Calculated density and mean nearest-neighbour distance for crystals that contain iridium

The values in the following table are the density and mean nearest-neighbour distance of 9 crystals that contain iridium. I obtained them from MACE-MPA-0 calculations carried out in MACE 0.3.16.

| crystal | density (g/cm³) | mean nearest-neighbour distance (Å) |
|---|---|---|
| TaNbIr2 (P4/mmm) | 16.88 | 2.81 |
| CaIr2 (cubic Laves) | 12.93 | 2.84 |
| Al3NiCuIr (P4mm) | 8.48 | 2.54 |
| Ir3Se8 (R-3) | 9.04 | 2.49 |
| AlIr (R-3m) | 12.89 | 2.59 |
| Nb2CoIr (P4/mmm) | 11.84 | 2.72 |
| Co2Ir (C2/c) | 14.08 | 2.55 |
| Ti5Ir3 (P4/mmm) | 11.20 | 2.69 |
| Nb2Co5Ir (Amm2) | 10.95 | 2.53 |

I find the largest mean nearest-neighbour distance for CaIr2 and the smallest for Ir3Se8, at 2.84 Å and 2.49 Å respectively. I see a general tendency for the density to be higher in crystals whose mean nearest-neighbour distance is larger. The tendency does not hold for Nb2CoIr and Co2Ir: with 2.72 Å the mean nearest-neighbour distance of Nb2CoIr is larger than the 2.55 Å of Co2Ir, while the density of Nb2CoIr, 11.84 g/cm³, is lower than that of Co2Ir, 14.08 g/cm³.